**Density of states near the Fermi level, distance to the site's neighbours and change in volume per atom of point defects in crystals that contain tin, calculated values**

For 12 point defects in crystals that contain tin, we calculated the density of states near the Fermi level, distance to the site's neighbours and change in volume per atom with r2SCAN+rVV10, using the unnamed code. The results are given below.

| crystal | crystal structure | defect | DOS within 0.4 eV of the Fermi level (states/eV per atom) | mean distance to neighbours (Å) | change in volume (%) |
|---|---|---|---|---|---|
| SnO | P4/nmm | F-doped, cell of 32 atoms | 0.066 | 2.37 | -1.6 |
| GeSn6C5 | P3m1 | 5.56% Ga | 0.067 | 2.07 | -1.6 |
| Sn | diamond | Cu-doped, cell of 32 atoms | 0.264 | 2.50 | -2.2 |
| InAg6Sn | Pmm2 | Hg-doped, cell of 32 atoms | 0.279 | 3.01 | -0.5 |
| PtSn2 | fluorite | Ni-doped, cell of 24 atoms | 0.333 | 2.72 | -1.3 |
| Ir5Sn7 | I4mm | Ru-doped, cell of 36 atoms | 0.374 | 2.73 | -0.2 |
| CuPd2Sn | P4/mmm | 12.5% Pb | 0.394 | 2.82 | 0.7 |
| CoCuSn4 | P4/mmm | Ni-doped, cell of 24 atoms | 0.397 | 2.68 | -1.2 |
| NiCuPdSn | Pmmm | 25% Ag | 0.432 | 2.74 | 1.3 |
| CaLiSn | P-6m2 | Ni-doped, cell of 36 atoms | 0.476 | 2.67 | -1.2 |
| CoSn2 | I4/mcm | Sb-doped, cell of 24 atoms | 0.476 | 3.13 | 0.1 |
| TiSnSe | P3m1 | 25% In | 0.612 | 3.24 | -0.8 |

The change in volume per atom spans from -2.2 % for Cu-doped Sn to 1.3 % for NiCuPdSn with 25% Ag. Where the change in volume per atom is larger, the distance to the site's neighbours is usually larger too. Compared with TiSnSe with 25% In, NiCuPdSn with 25% Ag has a larger change in volume per atom (1.3 % against -0.8 %) but a smaller distance to the site's neighbours (2.74 Å against 3.24 Å), contrary to the trend. Separating the 3 crystals that contain copper from the rest gives a mean change in volume per atom of 0.3 % for this group and -1.0 % for the remainder.